## Point defects in crystals that contain titanium and their gap between filled and empty levels and maximum atomic spin moment

This table presents the gap between filled and empty levels and maximum atomic spin moment of 7 point defects in crystals that contain titanium. The values were computed with LDA using VASP 6.6.1. Before the calculations, the structures were relaxed with r2SCAN.

<table>
<tr><th>crystal</th><th>crystal structure</th><th>defect</th><th>gap between filled and empty levels (eV)</th><th>max. spin moment of an atom (μB)</th></tr>
<tr><td>MgTiO3</td><td>–</td><td>Ti-on-Mg antisite, sheet, cell of 30 atoms</td><td>0.000</td><td>0.82</td></tr>
<tr><td>Zr2HfTiO8</td><td>C222</td><td>Sb-doped, cell of 36 atoms</td><td>0.000</td><td>0.16</td></tr>
<tr><td>SrTiO3</td><td>I4/mcm</td><td>Ir-doped, cell of 40 atoms</td><td>0.000</td><td>0.54</td></tr>
<tr><td>HfTiO4</td><td>Pmc2_1</td><td>Hf interstitial, cell of 25 atoms</td><td>0.036</td><td>0.12</td></tr>
<tr><td>PbTiO3</td><td>P4mm</td><td>As-doped, cell of 40 atoms</td><td>0.122</td><td>0.24</td></tr>
<tr><td>Zr3TiO8</td><td>P-43m</td><td>Bi-doped, cell of 48 atoms</td><td>0.209</td><td>0.20</td></tr>
<tr><td>TiO2</td><td>I4_1/amd</td><td>Au-doped, cell of 30 atoms</td><td>0.234</td><td>0.36</td></tr>
</table>

The extremes of the maximum atomic spin moment in this set are the Ti-on-Mg antisite in MgTiO3, at 0.82 μB, and the Hf interstitial in HfTiO4, at 0.12 μB, the former being the largest and the latter the smallest. Knowing the gap between filled and empty levels of a crystal in the table gives little indication of its maximum atomic spin moment.